**Computed Poisson's ratio and volume per atom of crystals with the spinel structure**

Here are Poisson's ratio and volume per atom for 20 crystals with the spinel structure. The calculations used PET-OMat-S and were carried out in UPET.

| crystal | Poisson's ratio | volume per atom (Å³) |
|---|---|---|
| MnNi2O4 | 0.45 | 10.6 |
| CaAl2S4 | 0.43 | 21.3 |
| In2NiO4 | 0.41 | 13.2 |
| SiSn2O4 | 0.40 | 14.3 |
| AlCd2O4 | 0.39 | 12.9 |
| In2NiS4 | 0.38 | 20.9 |
| Al2PdO4 | 0.37 | 10.7 |
| MnGa2O4 | 0.36 | 11.3 |
| Cr2CdS4 | 0.36 | 19.6 |
| Al2CdS4 | 0.34 | 19.9 |
| Ga2CdS4 | 0.34 | 20.8 |
| Ga2FeO4 | 0.33 | 11.1 |
| TiNi2O4 | 0.32 | 10.6 |
| In2FeS4 | 0.31 | 21.7 |
| ZnIn2S4 | 0.31 | 22.1 |
| ZnCo2Te4 | 0.30 | 23.7 |
| LiCo2O4 | 0.30 | 9.3 |
| Mg2TiO4 | 0.29 | 10.8 |
| ZnAl2O4 | 0.27 | 9.8 |
| MgAl2O4 | 0.26 | 9.7 |

The volume per atom does not follow the Poisson's ratio in any clear way here. The volume per atom ranges from 9.3 Å³ for LiCo2O4 to 23.7 Å³ for ZnCo2Te4. The mean volume per atom is 11.2 Å³ for the 12 crystals that contain oxygen. For the remaining crystals it is 21.2 Å³.